Ionisation energy, electron affinity and minimum direct gap of films with (11-20) faces

The table below lists ionisation energy, electron affinity and minimum direct gap for 7 films with (11-20) faces, all calculated with r2SCAN in GPAW. Structures come from an earlier relaxation with PBE.

| crystal | crystal structure | film | ionisation energy (eV) | electron affinity (eV) | minimum direct gap (eV) |
|---|---|---|---|---|---|
| RbKH2(11-20) | R-3m | 8.3 Å | 3.49 | 0.539 | 2.9 |
| Zn2SeS(11-20) | P3m1 | 7.9 Å | 6.32 | 3.477 | 2.8 |
| ZnHgTeSe(11-20) | R3m | 6.6 Å | 5.55 | 4.085 | 1.5 |
| CdGe2Te3(11-20) | – | 13 Å, Cd at the surface | 4.80 | 4.155 | 1.1 |
| BaCd2TeC(11-20) | P3m1 | 4.4 Å | 3.42 | 2.609 | 0.9 |
| GeTe(11-20) | R3m | 4.2 Å | 4.75 | 4.104 | 0.9 |
| Al2GaAsP2(11-20) | P3m1 | 5.9 Å | 5.68 | 4.997 | 0.8 |

Of all crystals in the table, RbKH2(11-20) has the largest minimum direct gap (2.9 eV) and Al2GaAsP2(11-20) the smallest minimum direct gap (0.8 eV). There is a general tendency for a larger minimum direct gap to come with a smaller electron affinity.

ZnHgTeSe(11-20) and BaCd2TeC(11-20) don't fit this. The minimum direct gap of ZnHgTeSe(11-20) is larger (1.5 eV vs. 0.9 eV), but its electron affinity of 4.085 eV is larger than the 2.609 eV of BaCd2TeC(11-20). Splitting the table: the 4 crystals that contain tellurium average 1.1 eV in minimum direct gap, the rest 2.2 eV.